For 18 copper-doped crystals, we calculated the distance to the site's neighbours, change in volume per atom and substitution energy with PET-OMat-S, using UPET 0.3.1, and gathered the results in the table.

| crystal | crystal structure | defect | mean distance to neighbours (Å) | change in volume (%) | substitution energy (eV) |
|---|---|---|---|---|---|
| GeO2 | Pbcn | Cu-doped, cell of 24 atoms | 1.975 | 0.8 | 4.953 |
| Zn2SiO4 | I-42d | Cu-doped, cell of 28 atoms | 1.983 | −0.1 | 2.514 |
| Mg3Zn5O8 | Pm | Cu-doped, cell of 32 atoms | 2.016 | −0.1 | 4.918 |
| MgF2 | P4_2/mnm | Cu-doped, −2.4% biaxial strain in the (001) plane, cell of 24 atoms | 2.046 | 1.2 | 6.238 |
| CoNiSi4 | P4/mmm | Cu-doped, cell of 24 atoms | 2.393 | 1.2 | 1.504 |
| MgZnSe2 | P6_3mc | Cu-doped, +1.2% biaxial strain in the (0001) plane, cell of 32 atoms | 2.456 | −0.7 | 2.500 |
| NiAs2 | Pnnm | Cu-doped, cell of 24 atoms | 2.457 | 1.2 | 1.126 |
| Pd2Si | P-62m | Cu-doped, cell of 27 atoms | 2.458 | −0.8 | 0.926 |
| SrZn2P2 | P-3m1 | Cu-doped, cell of 30 atoms | 2.461 | −0.8 | 0.639 |
| MnFe6Co | P4/mmm | Cu-doped, cell of 32 atoms | 2.486 | −0.1 | 0.716 |
| Ni3Si | Cu3Au type | Cu-doped, cell of 32 atoms | 2.492 | 0.3 | 0.438 |
| CaNi4Si2Pb | P-6m2 | Cu-doped, cell of 32 atoms | 2.495 | 0.5 | 0.546 |
| MnNi9Pt2 | Cmmm | Cu-doped, cell of 24 atoms | 2.532 | −1.6 | 0.405 |
| LaMg2Al3 | P6/mmm | Cu-doped, cell of 36 atoms | 2.702 | −1.6 | −0.513 |
| Ru | fcc | Cu-doped, cell of 27 atoms | 2.720 | −0.3 | 0.556 |
| AlPtMo6 | Pm-3 | Cu-doped, cell of 32 atoms | 2.765 | −0.7 | 1.547 |
| Ag | fcc | Cu-doped, cell of 27 atoms | 2.889 | −1.1 | 0.366 |
| Li2Mg2BiAs | P-4m2 | Cu-doped, cell of 24 atoms | 3.008 | −2.6 | 1.420 |

Of all the crystals here, Cu-doped Li2Mg2BiAs has the largest distance to the site's neighbours (3.008 Å) and Cu-doped GeO2 the smallest (1.975 Å). Here substitution energy and distance to the site's neighbours pull in opposite directions. Where the substitution energy is higher, the distance to the site's neighbours is usually smaller.

Compare Cu-doped Li2Mg2BiAs with Cu-doped Ni3Si. Cu-doped Li2Mg2BiAs has a higher substitution energy, 1.420 eV against 0.438 eV, and still its distance to the site's neighbours, at 3.008 Å, is larger than that of Cu-doped Ni3Si, at 2.492 Å. Although the substitution energy of Cu-doped Zn2SiO4 (2.514 eV) is close to that of Cu-doped MgZnSe2 (2.500 eV), the two differ clearly in distance to the site's neighbours: 1.983 Å for Cu-doped Zn2SiO4, 2.456 Å for Cu-doped MgZnSe2. These are neutral defects, and any atom added or removed is exchanged with its pure element.